### Calculated Young's modulus and volume per atom for crystals that contain silicon

Below, the table shows the Young's modulus and volume per atom of 7 crystals that contain silicon, as we calculate them with r2SCAN in VASP.

| crystal | Young's modulus (GPa) | volume per atom (Å³) |
|---|---|---|
| NbCoSi (half-Heusler) | 297.34 | 14.598 |
| Y2Si2O7 (C2/m) | 164.72 | 13.043 |
| Cd2SiGeP4 (I-4) | 104.92 | 21.843 |
| Ca3SiN (Pm-3m) | 102.83 | 22.033 |
| ZrSi (rock salt) | 131.13 | 19.717 |
| Co3IrSi4 (R3) | 285.21 | 11.323 |
| SiGe (NiAs type) | 87.58 | 17.863 |

The volume per atom ranges from 11.323 Å³ for Co3IrSi4 up to 22.033 Å³ for Ca3SiN. Most crystals follow one pattern here: the higher the Young's modulus, the smaller the volume per atom. Cd2SiGeP4 does not follow this trend. Its Young's modulus is higher than that of SiGe (104.92 GPa against 87.58 GPa), but its volume per atom is larger (21.843 Å³ against 17.863 Å³).